Table: volume per atom, elastic constant C11, transverse speed of sound and elastic constant C12 of elemental crystals

Below are the volume per atom, elastic constant C11, transverse speed of sound and elastic constant C12 of 7 elemental crystals. All values come from GFN1-xTB calculations run in tblite 0.8.0.

```
crystal,structure,volume per atom (Å³),C11 (GPa),transverse speed of sound (km/s),C12 (GPa)
Ge,P4_32_12,22.4,134,2.7,35.04
Ru,hcp,14.1,412,3.5,114.62
Rh,hcp,14.4,297,1.8,118.47
Ti,hcp,18.3,242,3.6,118.86
W,bcc,17.1,429,2.8,212.63
C,I4/mmm,5.9,1035,11.2,230.64
C,diamond,5.6,1068,11.9,261.20
```

The volume per atom mostly decreases as the elastic constant C11 increases, with some exceptions. One exception is W compared with Ru. Its elastic constant C11 of 429 GPa exceeds the 412 GPa of Ru, while its volume per atom of 17.1 Å³ is larger than the 14.1 Å³ of Ru.